# Calculated ionisation energy, band gap and electron affinity for films that contain gallium

We calculated the ionisation energy, band gap and electron affinity for 14 films that contain gallium, using TPSS in VASP, and collected the results in the table that follows. All crystal structures had been relaxed with PBE before these calculations were run.

| crystal | crystal structure | film | ionisation energy (eV) | band gap (eV) | electron affinity (eV) |
|---|---|---|---|---|---|
| Al2GaSb3(010) | Imm2 | 19.8 Å | 4.73 | 0.673 | 4.05 |
| AlGaInAs3(100) | Imm2 | 8.3 Å | 5.02 | 1.089 | 3.93 |
| GaInSb2(11-20) | P3m1 | 9.1 Å | 4.76 | 0.977 | 3.79 |
| Al5GaAs4P2(010) | Cm | 18.0 Å | 5.35 | 1.045 | 4.30 |
| Al2Ga4Sb4AsP(010) | – | 9 Å, P at the surface | 4.70 | 0.774 | 3.93 |
| Ga4AsP2N(100) | – | 8 Å, N at the surface | 5.37 | 1.467 | 3.90 |
| Ga4SbAsP2(100) | – | 8 Å, Sb at the surface | 5.17 | 1.463 | 3.71 |
| AlGa2Sb2As(010) | – | 9 Å, As at the surface | 4.68 | 0.777 | 3.90 |
| Ga2AsP(100) | – | 8 Å, As at the surface | 5.37 | 1.645 | 3.72 |
| GaInAs2(11-20) | R3m | 8.4 Å | 4.96 | 1.037 | 3.92 |
| GaSb(110) | zinc blende | 4.4 Å | 4.84 | 0.988 | 3.85 |
| GaAlN2(100) | – | 10 Å, Al at the surface | 5.83 | 2.401 | 3.43 |
| Al2Ga3SbN6(100) | – | 10 Å, Sb at the surface | 5.14 | 2.291 | 2.85 |
| AlGaIn2N4(11-20) | P3m1 | 8.4 Å | 5.27 | 0.842 | 4.43 |

GaAlN2(100) comes out with the largest band gap in the table, 2.401 eV, while Al2GaSb3(010) has the smallest, 0.673 eV. There is a tendency here: where the ionisation energy is higher, the band gap is usually larger too. An exception is Al5GaAs4P2(010): its ionisation energy is higher than that of Al2Ga3SbN6(100) (5.35 eV against 5.14 eV), yet its band gap is smaller (1.045 eV against 2.291 eV). Comparing AlGaIn2N4(11-20) with AlGaInAs3(100) gives another case that breaks the pattern, since AlGaIn2N4(11-20) has the higher ionisation energy, 5.27 eV compared with 5.02 eV, and yet its band gap of 0.842 eV is smaller than the 1.089 eV of AlGaInAs3(100). The 4 crystals that contain nitrogen have a mean band gap of 1.750 eV, while the others average 1.047 eV.